## Calculated birefringence and shear modulus for crystals of two elements

The table below lists 6 crystals of two elements. For each crystal it gives the birefringence and shear modulus. All values were calculated with r2SCAN in the unnamed plane-wave code.

```
crystal             birefringence, extraordinary less ordinary index  shear modulus (GPa)
TiO2 (P4_2/mnm)                                                0.229                119.8
AlN (wurtzite)                                                 0.046                132.8
SiO2 (P3_221)                                                  0.009                 44.0
TiO2 (Fd-3m)                                                   0.000                 18.4
Ge3N4 (I-43d)                                                  0.000                112.0
AgBr (zinc blende)                                             0.000                  2.4
```

Now compare the birefringence with the shear modulus. Crystals with a higher birefringence mostly have a higher shear modulus as well. This is a tendency, not a strict rule. Take TiO2 (P4_2/mnm) and AlN as a counterexample. Their birefringence values are 0.229 and 0.046. Their shear modulus values are 119.8 GPa and 132.8 GPa. So TiO2 (P4_2/mnm) has the higher birefringence, but its shear modulus is lower. Let us start with the shear modulus. AlN has the highest shear modulus in the table, at 132.8 GPa. AgBr has the lowest, at 2.4 GPa.